Table of Young's modulus, volume per atom, maximum zone-centre phonon frequency without LO shift and bulk modulus for crystals of space group Amm2

Calculations with SevenNet-l3i5 in SevenNet 0.13.0 gave the Young's modulus, volume per atom, maximum zone-centre phonon frequency without LO shift and bulk modulus shown below for 16 crystals of space group Amm2.

| crystal | Young's modulus (GPa) | volume per atom (Å³) | max. phonon at Γ, no LO shift (cm⁻¹) | bulk modulus (GPa) |
|---|---|---|---|---|
| TaNb2C3 | 364.9 | 11.727 | 500.48 | 301.7 |
| Co4NiRu3 | 212.1 | 11.922 | 304.02 | 224.3 |
| HfTi4Ta5Si6 | 194.6 | 15.777 | 409.64 | 178.9 |
| Sr2HfTiO6 | 189.5 | 13.449 | 740.50 | 135.5 |
| RuWO5 | 177.4 | 13.529 | 838.50 | 177.0 |
| BaSrRu2O6 | 161.3 | 13.116 | 548.84 | 137.9 |
| LaDyNi2C4 | 155.7 | 13.062 | 1341.30 | 146.5 |
| Ni3Pd2RuSi3 | 150.1 | 12.612 | 386.23 | 199.8 |
| Ba2TiPbO6 | 142.3 | 15.264 | 657.88 | 90.2 |
| Al4As3P | 85.3 | 22.721 | 390.08 | 71.7 |
| Ni4CuAuSn2 | 84.0 | 14.231 | 219.69 | 139.5 |
| Al4SbAs3 | 73.5 | 25.472 | 345.73 | 60.0 |
| In4SbP3 | 63.7 | 28.933 | 312.55 | 45.6 |
| Ge7C | 52.4 | 20.748 | 493.26 | 63.5 |
| Cu5AgSb2 | 46.7 | 16.094 | 201.48 | 86.8 |
| MgZn2CdSe4 | 32.1 | 27.326 | 276.73 | 44.9 |

The Young's modulus ranges from 32.1 GPa for MgZn2CdSe4 to 364.9 GPa for TaNb2C3. Crystals with a higher bulk modulus mostly have a higher Young's modulus as well.

Ni3Pd2RuSi3 departs from the tendency relative to Sr2HfTiO6: a higher bulk modulus (199.8 GPa against 135.5 GPa) with a lower Young's modulus (150.1 GPa against 189.5 GPa). The comparison of Cu5AgSb2 with Al4SbAs3 gives another exception. The values of bulk modulus are 86.8 GPa for Cu5AgSb2 and 60.0 GPa for Al4SbAs3, and those of Young's modulus are 46.7 GPa and 73.5 GPa. The bulk modulus of Cu5AgSb2 is thus higher, while its Young's modulus is lower. Averaged over the 3 crystals that contain antimony, the Young's modulus is 61.3 GPa. Over the remaining crystals it is 154.0 GPa.